Crystals that contain magnesium: calculated minimum direct gaps

The following table summarises minimum direct gaps for 16 crystals that contain magnesium. The values were computed in VASP at the LAK level. All calculations were performed on structures relaxed with PBE. The column of mean atomic mass is derived from the chemical formula alone.

| crystal | minimum direct gap (eV) | mean atomic mass (u) |
|---|---|---|
| MgO2 (R-3m) | 3.2 | 18.77 |
| Mg6ZnO7 (R-3m) | 4.3 | 23.09 |
| Mg4SiGeO8 (P3m1) | 4.6 | 23.28 |
| MgV2O6 (C2/m) | 3.0 | 24.69 |
| Mg3ZnO4 (R-3m) | 4.1 | 25.29 |
| MgS (P6_3mc) | 4.5 | 28.18 |
| Mg2ZrGeO6 (R3) | 4.7 | 30.85 |
| Mg2GeSnO6 (R3) | 4.0 | 33.59 |
| MgZn3O4 (Pm) | 1.9 | 35.56 |
| MgCdSn2O6 (R3) | 2.5 | 47.01 |
| Mg3Cd5SeS7 (R3m) | 2.1 | 58.65 |
| MgSn5O6 (Cm) | 2.0 | 59.49 |
| MgPb2TeO6 (Fm-3m) | 3.2 | 66.23 |
| Mg2Zn3Te5 (R3m) | 2.0 | 88.28 |
| MgZn3HgTe5 (R3m) | 0.9 | 105.90 |
| MgPb3Se4 (R-3m) | 1.2 | 120.22 |

Of the crystals listed, Mg2ZrGeO6 has the largest minimum direct gap, at 4.7 eV, and MgZn3HgTe5 the smallest, at 0.9 eV. The mean atomic mass and the minimum direct gap tend to move in opposite directions, a higher mean atomic mass usually being accompanied by a smaller minimum direct gap.

The tendency does not hold for Mg2ZrGeO6 compared with MgO2. With mean atomic mass values of 30.85 u and 18.77 u, their minimum direct gaps are 4.7 eV and 3.2 eV, so the minimum direct gap of Mg2ZrGeO6 is larger. A mean minimum direct gap of 4.4 eV is obtained for the 3 crystals that contain germanium, compared with 2.7 eV for the rest.

It should be kept in mind that some of these crystals are known only from calculations. Whether all of them can be made is not shown here.